Computed distance to the site's neighbours, substitution energy and change in volume per atom for aluminium-doped crystals

The distance to the site's neighbours, substitution energy and change in volume per atom of 7 aluminium-doped crystals were computed with PET-OMAD-S. UPET was used for all runs, and the table shows the results.

| crystal | crystal structure | defect | mean distance to neighbours (Å) | substitution energy (eV) | change in volume (%) |
|---|---|---|---|---|---|
| SiC | P6_3mc | Al-doped, cell of 32 atoms | 1.971 | 1.516 | 1.011 |
| Ti3Co3SiGe2 | P-6 | Al-doped, cell of 27 atoms | 2.489 | 0.572 | 0.228 |
| Si5Sn3 | P1 | Al-doped, cell of 32 atoms | 2.550 | -0.319 | 0.402 |
| ZnCu | CsCl type | Al-doped, cell of 32 atoms | 2.521 | -0.328 | 0.206 |
| Cu | fcc | Al-doped, cell of 27 atoms | 2.538 | -0.678 | 0.923 |
| Si3C | R3m | Al-doped, cell of 28 atoms | 2.125 | -0.838 | 0.557 |
| Cu2ZnSnS4 | I-42m | Al-doped, cell of 32 atoms | 2.276 | -1.672 | -1.865 |

The distance to the site's neighbours is largest for Al-doped Si5Sn3 (2.550 Å) and smallest for Al-doped SiC (1.971 Å). Across these crystals, the change in volume per atom says little about the distance to the site's neighbours. The defect energies are for neutral defects. Atoms are exchanged with the pure elements.